## Computed values: distance to the site's neighbours and change in volume per atom of point defects in crystals that contain platinum

UPET was used with PET-OMAD-S to calculate the distance to the site's neighbours and change in volume per atom of 16 point defects in crystals that contain platinum. The table gives the results.

\begin{tabular}{lrrrr}
\hline
crystal & crystal structure & defect & mean distance to neighbours (Å) & change in volume (\%) \\
\hline
CoPtO2 & R-3m & Li-doped, cell of 28 atoms & 1.94 & -0.743 \\
BaPtSb & P-6m2 & P-doped, cell of 24 atoms & 2.33 & -2.065 \\
Ni3Pd2Pt3Si4 & Pm & Ga-doped, cell of 24 atoms & 2.47 & 0.762 \\
PtSi & Pnma & 25\% Al & 2.61 & 0.612 \\
PdPtSi2 & Pmn2\_1 & 6.25\% Ga & 2.63 & 0.294 \\
Ni2Pt2Si3Ge & Pm & 12.5\% Pd & 2.63 & -0.148 \\
LaPt5 & P6/mmm & 10\% Cu & 2.63 & -1.561 \\
ZrPtSi2 & Pmn2\_1 & Zn-doped, cell of 32 atoms & 2.64 & -0.020 \\
PdPt3Si2Ge2 & Pm & 25\% Ga & 2.64 & -0.430 \\
PdPt3Si3Ge & Pm & 8.33\% As, +1.5\% biaxial strain in the (100) plane & 2.67 & 0.650 \\
PtSn2 & fluorite & Al-doped, cell of 24 atoms & 2.67 & -1.577 \\
PtRu3 & Pmm2 & 25\% Zn & 2.68 & -0.746 \\
Pt5Rh3 & I4/mmm & 20\% Zn & 2.71 & -1.911 \\
In2Pt & antifluorite & 6.25\% Mg & 2.76 & -0.356 \\
PtSn & NiAs type & 6.25\% Ag & 2.78 & 0.625 \\
Al6CuPt2 & P-3m1 & 16.7\% Ge & 2.79 & 0.135 \\
\hline
\end{tabular}

For Al6CuPt2 with 16.7% Ge, the distance to the site's neighbours is 2.79 Å. No other crystal here reaches that. At the other end stands Li-doped CoPtO2, with 1.94 Å. The table shows no clear relation between the change in volume per atom and the distance to the site's neighbours. Li-doped CoPtO2 and PtRu3 with 25% Zn have nearly the same change in volume per atom, −0.743 % and −0.746 %. Their distance to the site's neighbours differs clearly, 1.94 Å against 2.68 Å.